This table gives calculated values of the maximum gap near the Fermi level and change in volume per atom for 14 point defects in crystals that contain copper, with every calculation done in VASP at the PBEsol level.

```
crystal,crystal structure,defect,max. gap near the Fermi level (eV),change in volume (%)
In2CuAgTe4,I-4,"Ti-doped, cell of 32 atoms",0.277,-0.91
Cu2O,Pn-3m,12.5% N,0.558,-0.50
GaCuSe2,I-42d,"Zn-doped, cell of 32 atoms",0.234,-0.33
ScInCu2O4,P-3m1,"N-doped, cell of 32 atoms",0.556,0.31
CsCuO,Cmcm,"Ag-doped, cell of 36 atoms",1.119,1.25
CuCSN,P6_3mc,"Se-doped, cell of 32 atoms",1.078,1.84
Cu2HgBr4,I-42m,"Bi-doped, cell of 35 atoms",0.298,1.91
AlInCu2O4,R-3m,"Zn-doped, cell of 32 atoms",0.652,2.13
CuCl,zinc blende,"Te-doped, cell of 32 atoms",0.613,2.33
Cu2ZnSnSe4,I-42m,"Mg-doped, cell of 32 atoms",0.221,2.34
ScAlCu2O4,P2/m,25% Cd,1.356,3.80
CrCuS2,R3m,"Pb-doped, cell of 28 atoms",0.268,3.99
LiAl4Cu3O8,C2,"Pb-doped, cell of 32 atoms",1.645,4.11
CdCu2SnS4,I-42m,25% Mg,0.503,5.25
```

At 5.25 %, the change in volume per atom of CdCu2SnS4 with 25% Mg is the largest in the table, whereas Ti-doped In2CuAgTe4 has the smallest change in volume per atom, with -0.91 %. There is no clear link between the maximum gap near the Fermi level and the change in volume per atom in the data collected here.